Point defects in crystals that contain aluminium and their calculated maximum gap near the Fermi level and maximum atomic spin moment

This table reports calculated maximum gap near the Fermi level and maximum atomic spin moment for 10 point defects in crystals that contain aluminium. The calculations were made with HSE03 in the unnamed code. The crystal structures were relaxed beforehand with a different method, PBEsol.

```
crystal        crystal structure                                                                     defect  max. gap near the Fermi level (eV)  max. spin moment of an atom (μB)
LiAlO2                  P4_12_12                                               Li vacancy, cell of 31 atoms                                5.77                              0.23
AlPO4                        I-4  Al-on-P antisite, −1% biaxial strain in the (001) plane, cell of 30 atoms                                5.20                              0.40
ScAl3O6                       R3                                 Al vacancy (site 1 of 3), cell of 39 atoms                                5.16                              0.52
AlGa2InO6                     Cm                                                 Cd-doped, cell of 30 atoms                                3.00                              0.26
ScZnAlO4                     R3m         Cu-doped, −3% biaxial strain in the (0001) plane, cell of 28 atoms                                2.96                              0.63
Al4SnO8                     C2/m                                                                   8.33% Pb                                2.39                              0.16
Y3ScAl4In4N12               P3m1                                 In vacancy (site 1 of 2), cell of 23 atoms                                1.81                              0.35
MgAlInO4                     R3m                                                 Hg-doped, cell of 28 atoms                                1.49                              0.24
Y6AlInN8                    C2/m                                  Y vacancy (site 3 of 3), cell of 31 atoms                                1.40                              0.40
AlGaCu2O4                   C2/m    Al vacancy, +2.4% biaxial strain in the (10-10) plane, cell of 31 atoms                                0.93                              0.32
```

The maximum atomic spin moment is largest for Cu-doped ScZnAlO4 and smallest for Al4SnO8 with 8.33% Pb, with values of 0.63 μB and 0.16 μB. No clear trend links the maximum atomic spin moments in the table to the maximum gaps near the Fermi level. Taking the 3 crystals that contain scandium as a group, I obtain a mean maximum atomic spin moment of 0.50 μB, against 0.29 μB for all other entries.